Crystals of space group Pm that contain oxygen, with formation energy and band gap

This table holds calculated formation energy and band gap for 11 crystals of space group Pm that contain oxygen. The method is rVV10, and the program is VASP. Mean atomic mass is given for reference. It is determined by the formula, not computed.

<table>
<tr><th>crystal</th><th>formation energy (eV/atom)</th><th>band gap (eV)</th><th>mean atomic mass (u)</th></tr>
<tr><td>BiSbAs2O8</td><td>-1.3864</td><td>3.0</td><td>51</td></tr>
<tr><td>HfTiO6</td><td>-2.4474</td><td>2.0</td><td>40</td></tr>
<tr><td>Pb4SO3</td><td>-0.9659</td><td>1.3</td><td>114</td></tr>
<tr><td>Cr3WO12</td><td>-1.8023</td><td>1.1</td><td>33</td></tr>
<tr><td>CrMo3O12</td><td>-1.9890</td><td>1.0</td><td>33</td></tr>
<tr><td>CdSn5O6</td><td>-1.2818</td><td>0.9</td><td>67</td></tr>
<tr><td>Pb4S3O</td><td>-0.7367</td><td>0.2</td><td>118</td></tr>
<tr><td>Mo3TeO12</td><td>-1.7290</td><td>0.0</td><td>38</td></tr>
<tr><td>ReMo3O12</td><td>-1.9893</td><td>0.0</td><td>42</td></tr>
<tr><td>Nb2S3O</td><td>-1.4664</td><td>0.0</td><td>50</td></tr>
<tr><td>Nb2SO3</td><td>-2.0773</td><td>0.0</td><td>44</td></tr>
</table>

No clear link between the band gap and the formation energy shows up in these rows.